# Minimum optical phonon frequency, maximum zone-centre phonon frequency without LO shift and density of states near the Fermi level in crystals of two elements, calculated values

This entry gives minimum optical phonon frequency, maximum zone-centre phonon frequency without LO shift and density of states near the Fermi level for 11 crystals of two elements. The values come from PBEsol calculations in Quantum ESPRESSO. Mean atomic mass does not depend on the calculations. The formula fixes it.

<table>
<tr><th>crystal</th><th>min. optical phonon at Γ (cm⁻¹)</th><th>max. phonon at Γ, no LO shift (cm⁻¹)</th><th>mean atomic mass (u)</th><th>DOS within 0.2 eV of the Fermi level (states/eV per atom)</th></tr>
<tr><td>SiSn (Pmma)</td><td>47</td><td>403</td><td>73</td><td>0.14</td></tr>
<tr><td>AlPd (P2_13)</td><td>131</td><td>345</td><td>67</td><td>0.25</td></tr>
<tr><td>Ag3Sn (Cu3Au type)</td><td>92</td><td>154</td><td>111</td><td>0.31</td></tr>
<tr><td>LiAl3 (Cu3Au type)</td><td>214</td><td>369</td><td>22</td><td>0.32</td></tr>
<tr><td>CuPt (R-3m)</td><td>117</td><td>250</td><td>129</td><td>0.42</td></tr>
<tr><td>CuO (P4_2/mmc)</td><td>174</td><td>540</td><td>40</td><td>0.56</td></tr>
<tr><td>Cr3Si (Fm-3m)</td><td>188</td><td>389</td><td>46</td><td>0.84</td></tr>
<tr><td>AlNi3 (Cu3Au type)</td><td>214</td><td>345</td><td>51</td><td>0.89</td></tr>
<tr><td>MnFe3 (Cmmm)</td><td>109</td><td>334</td><td>56</td><td>1.03</td></tr>
<tr><td>ZrTa2 (cubic Laves)</td><td>48</td><td>228</td><td>151</td><td>1.93</td></tr>
<tr><td>NiPd (P-3m1)</td><td>69</td><td>279</td><td>83</td><td>1.93</td></tr>
</table>

The mean minimum optical phonon frequency is 186 cm⁻¹ over the 3 crystals that contain aluminium. Over the others it is 106 cm⁻¹. The mean atomic mass mostly runs against the minimum optical phonon frequency. A higher minimum optical phonon frequency tends to mean a lower mean atomic mass. An example that breaks the trend is CuPt, whose minimum optical phonon frequency of 117 cm⁻¹ is higher than the 47 cm⁻¹ of SiSn, but whose mean atomic mass of 129 u is higher than the 73 u of SiSn.